This brief covers 6 films that contain indium. Their density of states near the Fermi level, work function, surface energy and mean nearest-neighbour distance, as listed in the table, were calculated with r2SCAN in the unnamed code.

```
crystal           crystal structure    film  DOS within 0.2 eV of the Fermi level (states/eV per atom)  work function (eV)  surface energy (J/m²)  mean nearest-neighbour distance (Å)
ThInNi(10-10)                 P-62m  18.8 Å                                                       0.62               3.060                  1.481                                 2.80
Y4InAgHg2(11-20)               R-3m  10.3 Å                                                       0.92               3.619                  1.003                                 3.12
Nb8In(100)                   I4/mmm  14.7 Å                                                       1.09               3.861                  2.605                                 2.79
Ti2In5(100)                  P4/mbm  14.9 Å                                                       0.82               3.881                  1.222                                 2.92
ScIn3C3(11-20)                P-6m2   3.8 Å                                                       0.50               4.113                  0.440                                 2.19
InBiS2(100)                  P2_1/m  12.5 Å                                                       0.11               4.537                  0.264                                 2.60
```

The density of states near the Fermi level ranges from 0.11 states/eV per atom for InBiS2(100) to 1.09 states/eV per atom for Nb8In(100). As a rule, though not without exception, the crystals with a higher surface energy also show a higher density of states near the Fermi level. The tendency does not hold for ThInNi(10-10) and Y4InAgHg2(11-20). Although ThInNi(10-10) has a higher surface energy (1.481 J/m², against 1.003 J/m² for Y4InAgHg2(11-20)), its density of states near the Fermi level of 0.62 states/eV per atom is lower than the 0.92 states/eV per atom of Y4InAgHg2(11-20).